For 7 crystals of space group C2/m, the mean nearest-neighbour distance, formation energy, density and density of states near the Fermi level below were calculated with r2SCAN in VASP 6.6.1.

| crystal | mean nearest-neighbour distance (Å) | formation energy (eV/atom) | density (g/cm³) | DOS within 0.2 eV of the Fermi level (states/eV per atom) |
|---|---|---|---|---|
| CaBAs | 2.26 | 0.152 | 3.237 | 0.706 |
| NiCu6 | 2.50 | 0.012 | 9.242 | 0.399 |
| Ni3Sn4 | 2.59 | -0.182 | 8.690 | 0.398 |
| TiAl6Mo | 2.68 | -0.412 | 4.193 | 0.197 |
| TiTa2W2C5 | 2.15 | -0.474 | 13.027 | 0.316 |
| NbAsP | 2.49 | -0.686 | 6.463 | 0.108 |
| Zr2CN | 2.31 | -1.587 | 6.878 | 0.243 |

CaBAs has the highest formation energy in the table (0.152 eV/atom), and Zr2CN has the lowest (-1.587 eV/atom). Where the formation energy is higher, the density of states near the Fermi level is mostly higher as well. Compare TiAl6Mo and TiTa2W2C5: the formation energy is -0.412 eV/atom against -0.474 eV/atom, the density of states near the Fermi level 0.197 states/eV per atom against 0.316 states/eV per atom, so TiAl6Mo combines a higher formation energy with a density of states near the Fermi level that is lower.